### Point defects in crystals that contain oxygen, calculated maximum atomic spin moment and gap between filled and empty levels

Each row gives maximum atomic spin moment and gap between filled and empty levels for one of 7 point defects in crystals that contain oxygen. The numbers were calculated with MS2, using GPAW 26.7.0. We did not relax the structures again here. They had already been relaxed with PBEsol.

<table>
<tr><th>crystal</th><th>crystal structure</th><th>defect</th><th>max. spin moment of an atom (μB)</th><th>gap between filled and empty levels (eV)</th></tr>
<tr><td>Hf2TiVO8</td><td>Cm</td><td>12.5% N</td><td>0.0</td><td>1.924</td></tr>
<tr><td>CsReO4</td><td>I4_1/amd</td><td>W-doped, cell of 24 atoms</td><td>0.2</td><td>0.324</td></tr>
<tr><td>RbSn2P3O12</td><td>R-3</td><td>Bi-doped, cell of 36 atoms</td><td>0.2</td><td>0.448</td></tr>
<tr><td>Si3GeO8</td><td>P-4</td><td>N-doped, cell of 24 atoms</td><td>0.3</td><td>1.800</td></tr>
<tr><td>SiGeO4</td><td>Pmn2_1</td><td>6.25% N</td><td>0.3</td><td>1.360</td></tr>
<tr><td>HfTi3O8</td><td>P2/m</td><td>12.5% Cl</td><td>0.4</td><td>0.000</td></tr>
<tr><td>ZrO2</td><td>P2_1/c</td><td>Zr vacancy, cell of 23 atoms</td><td>0.5</td><td>0.000</td></tr>
</table>

The Zr vacancy in ZrO2 has the largest maximum atomic spin moment here (0.5 μB). Hf2TiVO8 with 12.5% N has the smallest (0.0 μB). The maximum atomic spin moment and the gap between filled and empty levels tend to move in opposite directions. The tendency does not hold for N-doped Si3GeO8 compared with W-doped CsReO4. N-doped Si3GeO8 has the larger maximum atomic spin moment, 0.3 μB against 0.2 μB. Its gap between filled and empty levels of 1.800 eV is still larger than the 0.324 eV of W-doped CsReO4.